Computed values of maximum zone-centre phonon frequency without LO shift, band gap, minimum optical phonon frequency and effective electron mass for crystals that contain oxygen

The following table holds calculated maximum zone-centre phonon frequency without LO shift, band gap, minimum optical phonon frequency and effective electron mass for 7 crystals that contain oxygen. The calculations used PBE and were run in VASP 6.6.1.

```
crystal            max. phonon at Γ, no LO shift (cm⁻¹)  band gap (eV)  min. optical phonon at Γ (cm⁻¹)  electron mass (mₑ)
Ba2TaAlO6 (Fm-3m)                                 743.2          3.532                            133.8                 0.9
Zr3GeO8 (C222)                                    789.2          3.615                            111.9                 1.7
SiP2O7 (P6_3/m)                                  1231.9          5.768                             94.6                 0.5
MgCdPb2O4 (Pm)                                    558.7          2.023                             45.6                 0.6
RbAu3O2 (P-3m1)                                   525.7          1.817                             19.4                 1.3
ZnPdO2 (Pmna)                                     596.4          0.904                            -36.8                 0.5
MgCd2WO6 (I4/m)                                   836.5          1.704                           -166.7                 0.3
```

As a tendency, the minimum optical phonon frequency is higher in those crystals whose band gap is larger. SiP2O7 and Ba2TaAlO6 go against this tendency: SiP2O7 has the larger band gap of the two (5.768 eV against 3.532 eV), yet its minimum optical phonon frequency, 94.6 cm⁻¹, is lower than that of Ba2TaAlO6, 133.8 cm⁻¹. Of the crystals in the table, SiP2O7 has the largest band gap, 5.768 eV, and ZnPdO2 the smallest band gap, 0.904 eV. A negative frequency in the table should be read as an imaginary one. It signals that this form of the structure is not stable.